### Calculated work function, density of states near the Fermi level and surface energy for films with (10-10) faces

The 11 films with (10-10) faces in the table come with their work function, density of states near the Fermi level and surface energy. These are PBE results from VASP.

<table>
<tr><th>crystal</th><th>crystal structure</th><th>film</th><th>work function (eV)</th><th>DOS within 0.2 eV of the Fermi level (states/eV per atom)</th><th>surface energy (J/m²)</th></tr>
<tr><td>TaN(10-10)</td><td>P-62m</td><td>6.0 Å</td><td>3.69</td><td>0.56</td><td>3.3</td></tr>
<tr><td>MgAlAu2(10-10)</td><td>P6_3/mmc</td><td>11.5 Å</td><td>4.17</td><td>0.35</td><td>1.3</td></tr>
<tr><td>NiAs(10-10)</td><td>NiAs type</td><td>12.6 Å</td><td>4.86</td><td>0.63</td><td>0.8</td></tr>
<tr><td>Al6CuPt2(10-10)</td><td>P-3m1</td><td>14.3 Å</td><td>4.30</td><td>0.41</td><td>1.5</td></tr>
<tr><td>HfN(10-10)</td><td>NiAs type</td><td>10.9 Å</td><td>3.79</td><td>0.39</td><td>2.1</td></tr>
<tr><td>HfTa2C3(10-10)</td><td>P-3m1</td><td>8.3 Å</td><td>4.49</td><td>0.35</td><td>3.6</td></tr>
<tr><td>NiAu(10-10)</td><td>R-3m</td><td>4.1 Å</td><td>5.09</td><td>1.38</td><td>1.1</td></tr>
<tr><td>Cu5W(10-10)</td><td>P6_322</td><td>11.7 Å</td><td>4.22</td><td>0.84</td><td>2.0</td></tr>
<tr><td>PdPtSi(10-10)</td><td>P-62m</td><td>11.2 Å</td><td>4.83</td><td>0.29</td><td>1.5</td></tr>
<tr><td>IrTe2(10-10)</td><td>CdI2 type</td><td>10.2 Å</td><td>4.74</td><td>0.53</td><td>0.7</td></tr>
<tr><td>Ti2CN(10-10)</td><td>R-3m</td><td>3.5 Å</td><td>3.24</td><td>0.39</td><td>2.6</td></tr>
</table>

The surface energy ranges from 0.7 J/m² for IrTe2(10-10) to 3.6 J/m² for HfTa2C3(10-10). Crystals with a higher surface energy mostly have a smaller work function.

Compare HfTa2C3(10-10) (surface energy 3.6 J/m², work function 4.49 eV) with MgAlAu2(10-10) (surface energy 1.3 J/m², work function 4.17 eV). Here the crystal with the higher surface energy has the larger work function. 3 crystals in the table contain nitrogen. Their mean surface energy is 2.7 J/m², compared with 1.6 J/m² for the remaining ones.